For 15 crystals of two elements we ran SCAN calculations in VASP. The table shows the resulting density of states near the Fermi level and Fermi velocity. We did not relax the structures with the same method. They had already been relaxed with PBE. We list the mean atomic mass for reference. It is obtained from the formula alone.

```
crystal    structure  DOS within 0.2 eV of the Fermi level (states/eV per atom)  mean Fermi velocity (×10⁵ m/s)  mean atomic mass (u)
AuPd3           R-3m                                                       1.57                             2.7                   129
V3Ga            Cmmm                                                       1.07                             3.0                    56
AgTe     zinc blende                                                       0.86                             5.7                   118
NiCu            R-3m                                                       0.79                             3.7                    61
TiAs       NiAs type                                                       0.79                             2.8                    61
AgTe        wurtzite                                                       0.74                             5.0                   118
CrSi       CsCl type                                                       0.63                             3.6                    40
BaSb2           Cmmm                                                       0.50                             4.9                   127
CrAs       NiAs type                                                       0.47                             4.3                    63
InAg       CsCl type                                                       0.38                            12.7                   111
MnB2          P6/mmm                                                       0.38                             4.3                    26
LiAu            R-3m                                                       0.28                            10.4                   102
AgAu         WC type                                                       0.28                            13.3                   152
TaSi2         I4/mmm                                                       0.27                             7.8                    79
Ag3Au           R-3m                                                       0.26                            13.5                   130
```

On the whole, a higher density of states near the Fermi level goes with a lower Fermi velocity in this table. Expect some exceptions. Compare AgTe (zinc blende) with CrSi: AgTe (zinc blende) has a higher density of states near the Fermi level (0.86 states/eV per atom versus 0.63 states/eV per atom), and still its Fermi velocity of 5.7 ×10⁵ m/s is higher than the 3.6 ×10⁵ m/s of CrSi. Taking only the 5 crystals that contain silver, the mean Fermi velocity comes to 10.0 ×10⁵ m/s. The rest of the table gives 4.8 ×10⁵ m/s. Ag3Au comes out on top in Fermi velocity, at 13.5 ×10⁵ m/s, while AuPd3 sits at the bottom with 2.7 ×10⁵ m/s.